**Table of calculated degree of spin polarisation near the Fermi level, maximum atomic spin moment and density of states near the Fermi level: crystals that contain germanium**

Calculations with LDA in CP2K were carried out for 10 crystals that contain germanium. The resulting degree of spin polarisation near the Fermi level, maximum atomic spin moment and density of states near the Fermi level are summarized in the table. The geometries used here had been obtained beforehand by relaxation with PBEsol.

<table>
<tr><th>crystal</th><th>structure</th><th>degree of spin polarisation (%)</th><th>max. spin moment of an atom (μB)</th><th>DOS within 0.2 eV of the Fermi level (states/eV per atom)</th></tr>
<tr><td>Mn3Ge</td><td>Cu3Au type</td><td>50.19</td><td>1.83</td><td>1.2</td></tr>
<tr><td>ZrFe2Ge2</td><td>I4/mmm</td><td>50.00</td><td>1.17</td><td>1.1</td></tr>
<tr><td>Co3Ge2</td><td>P-6m2</td><td>43.43</td><td>0.93</td><td>1.0</td></tr>
<tr><td>Mn3GaCo3Ge</td><td>P4mm</td><td>4.68</td><td>2.56</td><td>0.9</td></tr>
<tr><td>Fe2SiGe</td><td>P2_1</td><td>68.09</td><td>1.12</td><td>0.8</td></tr>
<tr><td>Fe3Ge</td><td>Cu3Au type</td><td>53.44</td><td>2.24</td><td>0.8</td></tr>
<tr><td>MnFeGe2</td><td>P2_1</td><td>63.57</td><td>2.14</td><td>0.7</td></tr>
<tr><td>MnNi2Ge</td><td>Heusler</td><td>24.01</td><td>3.58</td><td>0.6</td></tr>
<tr><td>CaMn2Ge2</td><td>I4/mmm</td><td>31.72</td><td>2.48</td><td>0.5</td></tr>
<tr><td>Mn2ZnNi4Ge</td><td>C2/m</td><td>0.32</td><td>3.44</td><td>0.5</td></tr>
</table>

The maximum atomic spin moment is largest for MnNi2Ge (3.58 μB) and smallest for Co3Ge2 (0.93 μB). Crystals with a larger maximum atomic spin moment tend to have a lower degree of spin polarisation near the Fermi level. One deviation is seen for MnFeGe2 compared with Co3Ge2: the maximum atomic spin moment is larger for MnFeGe2 (2.14 μB) than for Co3Ge2 (0.93 μB), whereas the degree of spin polarisation near the Fermi level of MnFeGe2 (63.57 %) is higher than that of Co3Ge2 (43.43 %). Averaged over the 6 crystals that contain manganese, the maximum atomic spin moment is 2.67 μB. For the other crystals, the average is 1.36 μB.